## Density and lattice parameter a of crystals of space group Pm-3n

The table lists the density and lattice parameter a of 15 crystals of space group Pm-3n, calculated with r2SCAN+SOC in the unnamed code. The mean atomic mass follows from the formula alone and was not calculated.

| crystal | mean atomic mass (u) | density (g/cm³) | a (Å) |
|---|---|---|---|
| Tl3Au | 203 | 12.742 | 5.95 |
| AuHg3 | 200 | 15.390 | 5.57 |
| Zr3Au | 118 | 9.380 | 5.50 |
| Nb3In | 98 | 8.736 | 5.31 |
| Nb3Sn | 99 | 8.843 | 5.30 |
| Ta | 181 | 16.271 | 5.29 |
| Nb3Au | 119 | 11.155 | 5.21 |
| Ta3Au | 185 | 17.436 | 5.20 |
| Nb3Ga | 87 | 8.405 | 5.16 |
| Nb3Rh | 95 | 9.290 | 5.15 |
| Ti3Ir | 84 | 8.959 | 4.99 |
| Ti3Cu | 52 | 5.602 | 4.97 |
| RhMo3 | 98 | 10.665 | 4.96 |
| V | 51 | 6.264 | 4.76 |
| Cr3Rh | 65 | 8.874 | 4.59 |

- Crystals with a higher mean atomic mass tend to have a larger lattice parameter a.
- The tendency does not hold for Ta3Au relative to Nb3In: with 185 u against 98 u, Ta3Au has the higher mean atomic mass, but its lattice parameter a of 5.20 Å is smaller than that of Nb3In, 5.31 Å.
- RhMo3 and Nb3Ga do not follow the tendency either. The mean atomic mass of RhMo3 (98 u) is higher than that of Nb3Ga (87 u), and the lattice parameter a of RhMo3 (4.96 Å) is nevertheless smaller than that of Nb3Ga (5.16 Å).